Results for crystals that contain nitrogen: degree of spin polarisation near the Fermi level and net spin moment per atom

Listed here are degree of spin polarisation near the Fermi level and net spin moment per atom for 8 crystals that contain nitrogen. They were obtained from calculations with CP2K at the LDA level. The crystal structures had been relaxed with PBE before these calculations.

```
crystal      structure  degree of spin polarisation (%)  net moment per atom (μB)
Mn2NCl            P3m1                               35                     0.874
Sc2MnSiN4        P-6m2                               39                     0.550
Mg2Mn2N         P4/mmm                               30                     1.017
Fe4N             P-43m                               51                     1.808
RbAlCuN2         P-4m2                               30                     0.163
ZnNiIN             R3m                               30                     0.398
Ti2CrN3          P-3m1                               19                     0.373
Sc2Ni2Br3N3      P-6m2                                8                     0.056
```

At the upper end of the net spin moment per atom range is Fe4N with 1.808 μB. At the lower end is Sc2Ni2Br3N3 with 0.056 μB. Crystals with a higher degree of spin polarisation near the Fermi level tend to have a larger net spin moment per atom as well, though not in every case. Sc2MnSiN4 and Mg2Mn2N do not follow this tendency. Sc2MnSiN4 has the higher degree of spin polarisation near the Fermi level (39 % against 30 %), but its net spin moment per atom (0.550 μB) is smaller than that of Mg2Mn2N (1.017 μB).